# Computed change in volume per atom, density of states near the Fermi level and distance to the site's neighbours of point defects in crystals that contain antimony

Recorded below are the change in volume per atom, density of states near the Fermi level and distance to the site's neighbours of 6 point defects in crystals that contain antimony. Every value was calculated with PBE using VASP 6.6.1.

| crystal | crystal structure | defect | change in volume (%) | DOS within 0.4 eV of the Fermi level (states/eV per atom) | mean distance to neighbours (Å) |
|---|---|---|---|---|---|
| In2SbP | R3m | 14.3% C | −3.6 | 0.140 | 2.27 |
| Cu8SbAs3 | Amm2 | Sn-doped, cell of 24 atoms | 1.7 | 0.320 | 2.75 |
| In3Sb2P | P3m1 | Sn-doped, cell of 24 atoms | 1.1 | 0.126 | 2.80 |
| Ga2BiSb | R3m | 25% Te | 1.0 | 0.182 | 2.82 |
| Zr10Al3Sb3 | P-62m | Ga-doped, cell of 32 atoms | −0.2 | 0.660 | 3.04 |
| AlIn3Sb3As | Pmmm | 16.7% Cd | −0.5 | 0.514 | 3.06 |

Sorting the table by density of states near the Fermi level shows the distance to the site's neighbours increasing for the most part. An exception is In2SbP with 14.3% C: its density of states near the Fermi level is higher than that of Sn-doped In3Sb2P (0.140 states/eV per atom against 0.126 states/eV per atom), yet its distance to the site's neighbours is smaller (2.27 Å against 2.80 Å).